Crystals of four elements: volume per atom and density

The table below covers 16 crystals of four elements. The volume per atom and density in it were calculated with PET-OMat-S+D3(BJ), using UPET. Keep in mind that the mean atomic mass comes from the formula, not from the calculations.

| crystal | volume per atom (Å³) | mean atomic mass (u) | density (g/cm³) |
|---|---|---|---|
| WMoTe2Se2 (P3m1) | 21.9 | 115.5 | 8.739 |
| W3MoSe2S6 (Cm) | 18.1 | 83.1 | 7.617 |
| Bi2Sb2Te3Se3 (Cm) | 30.0 | 128.1 | 7.081 |
| Zn3HgSe2S2 (Cm) | 22.5 | 77.3 | 5.706 |
| ZnCd3Te2Se2 (Cm) | 29.9 | 102.0 | 5.673 |
| Ga3In3Sb5P (P31m) | 30.2 | 99.5 | 5.476 |
| Ga2Cu2Se3S (C2) | 20.8 | 66.9 | 5.340 |
| Mg2ZnSnO4 (I4mm) | 11.6 | 37.1 | 5.302 |
| AlGaInSb3 (P3m1) | 30.9 | 96.1 | 5.161 |
| GaInTeS (P-6m2) | 28.0 | 86.1 | 5.099 |
| Zn5TeSeS3 (P1) | 21.6 | 63.0 | 4.834 |
| Al3GaCd2Se8 (C2) | 25.4 | 71.9 | 4.710 |
| YSc3AlN5 (Cm) | 11.4 | 32.1 | 4.670 |
| SrCaTi2O6 (Fm-3m) | 11.8 | 31.9 | 4.507 |
| Al6GaAs6P (Imm2) | 22.4 | 50.9 | 3.769 |
| CsZnPS4 (I-4) | 29.3 | 51.1 | 2.891 |

So mean atomic mass and density tend to rise together, and a higher mean atomic mass generally means a higher density. If you compare Al3GaCd2Se8 with Mg2ZnSnO4, it goes against the trend. Al3GaCd2Se8 has the higher mean atomic mass (71.9 u against 37.1 u), and still its density (4.710 g/cm³) is lower than that of Mg2ZnSnO4 (5.302 g/cm³). So Al3GaCd2Se8 has heavier atoms than Mg2ZnSnO4 and is still less dense. Density is the mean atomic mass divided by the volume per atom, and the volume per atom of Al3GaCd2Se8, 25.4 Å³, is well above the 11.6 Å³ of Mg2ZnSnO4. That explains it. There is another exception in ZnCd3Te2Se2 and W3MoSe2S6. Of the two, ZnCd3Te2Se2 has the higher mean atomic mass, 102.0 u against 83.1 u, yet its density is lower than that of W3MoSe2S6: 5.673 g/cm³ compared with 7.617 g/cm³. Although the atoms of ZnCd3Te2Se2 are heavier, it is the less dense of the two. The reason is that they take up more room: 29.9 Å³ per atom against 18.1 Å³ for W3MoSe2S6, and density is mean atomic mass divided by volume per atom. The density spans from 2.891 g/cm³ for CsZnPS4 up to 8.739 g/cm³ for WMoTe2Se2. The 3 crystals that contain phosphorus have a mean density of 4.045 g/cm³, and the rest have one of 5.726 g/cm³. These calculations do not settle whether the crystals can be made. Some of them have only ever existed on paper.